**Films with (001) faces: minimum direct gap and electron affinity**

Below you find the minimum direct gap and electron affinity of 11 films with (001) faces. None of these values were measured. They were calculated with HSE06@PBE in GPAW. The structures used here were not relaxed with the same method. They were relaxed beforehand with r2SCAN.

| crystal | crystal structure | film | minimum direct gap (eV) | electron affinity (eV) |
|---|---|---|---|---|
| Na3SbS4(001) | I-43m | 14.2 Å | 3.140 | 3.786 |
| CsI3(001) | Pnma | 10.5 Å | 2.783 | 3.786 |
| BaWO4(001) | I4_1/a | 6.3 Å | 6.454 | 1.488 |
| NaBF4(001) | Cmcm | 13.7 Å | 10.343 | 1.031 |
| NaH(001) | rock salt | 9.6 Å | 4.948 | 0.867 |
| RuSe2(001) | Pa-3 | 6.0 Å | 1.342 | 4.096 |
| SnS2(001) | Fd-3m | 10.4 Å | 1.824 | 4.784 |
| CaI2(001) | Pnnm | 9.1 Å | 4.804 | 2.082 |
| BiPO4(001) | Cmcm | 7.2 Å | 5.734 | 2.639 |
| TaAlO4(001) | P2/c | 7.3 Å | 4.864 | 2.987 |
| Na2Be2O3(001) | P2_1/c | 7.4 Å | 4.639 | 1.435 |

The minimum direct gap is largest for NaBF4(001). Its value is 10.343 eV. The minimum direct gap is smallest for RuSe2(001). Its value is 1.342 eV. A pattern appears when we sort by minimum direct gap. As the minimum direct gap becomes larger, the electron affinity mostly becomes smaller. Some crystals may break the pattern. The trend has exceptions, and BiPO4(001) and Na2Be2O3(001) are one example. BiPO4(001) has a larger minimum direct gap than Na2Be2O3(001) (5.734 eV versus 4.639 eV). Still, the electron affinity of BiPO4(001) is larger (2.639 eV versus 1.435 eV). A similar minimum direct gap does not mean a similar electron affinity. NaH(001) has 4.948 eV and TaAlO4(001) has 4.864 eV. Yet their electron affinity values are 0.867 eV and 2.987 eV.